Below are the band gap and mean nearest-neighbour distance of 14 crystals with the cubic perovskite structure. Each value was computed with HSE06 in VASP 6.6.1.

| crystal | band gap (eV) | mean nearest-neighbour distance (Å) |
|---|---|---|
| SrSnSe3 | 0.000 | 2.848 |
| CaTiO3 | 3.399 | 2.082 |
| LiTaO3 | 3.743 | 2.124 |
| SrTiO3 | 3.326 | 2.110 |
| SrSnO3 | 3.170 | 2.198 |
| SrSnS3 | 0.000 | 2.697 |
| KTaO3 | 3.507 | 2.159 |
| KNbS3 | 0.000 | 2.616 |
| TlPbBr3 | 2.248 | 3.202 |
| TaAgO3 | 3.419 | 2.143 |
| NaTaO3 | 3.691 | 2.134 |
| KNbSe3 | 0.000 | 2.747 |
| LiPbBr3 | 2.123 | 3.199 |
| KMgF3 | 9.460 | 2.167 |

The mean nearest-neighbour distance is largest for TlPbBr3 (3.202 Å) and smallest for CaTiO3 (2.082 Å). There is a general tendency for the mean nearest-neighbour distance to be smaller where the band gap is larger. KMgF3 and CaTiO3 run against this tendency. Although the band gap of KMgF3 is larger, 9.460 eV as against 3.399 eV, its mean nearest-neighbour distance (2.167 Å) is larger than that of CaTiO3 (2.082 Å).